## Crystals of space group R-3m: shear modulus and elastic constant C11

This table collects calculated shear modulus and elastic constant C11 for 10 crystals of space group R-3m, obtained with PET-OMAD-S as implemented in UPET 0.3.1.

| crystal | shear modulus (GPa) | C11 (GPa) |
|---|---|---|
| Ta3Al4C6 | 137 | 408.6 |
| Hf3Ge3N8 | 123 | 394.9 |
| ZrHf2N2 | 106 | 350.1 |
| YAlN2 | 94 | 346.6 |
| VAuO2 | 25 | 270.9 |
| NaAg4Sb2 | 14 | 103.9 |
| Ga13Ge2 | 18 | 88.0 |
| AgInTe2 | 20 | 81.7 |
| Pb2NCl | 23 | 80.8 |
| YTlSe2 | 23 | 74.2 |

In general, a higher shear modulus goes with a higher elastic constant C11 in this table, though not in every case. For YTlSe2 and NaAg4Sb2, the tendency is reversed. Although YTlSe2 has the higher shear modulus (23 GPa against 14 GPa), its elastic constant C11 of 74.2 GPa is lower than that of NaAg4Sb2, 103.9 GPa. Among these crystals, the highest elastic constant C11 belongs to Ta3Al4C6, at 408.6 GPa, and the lowest to YTlSe2, at 74.2 GPa.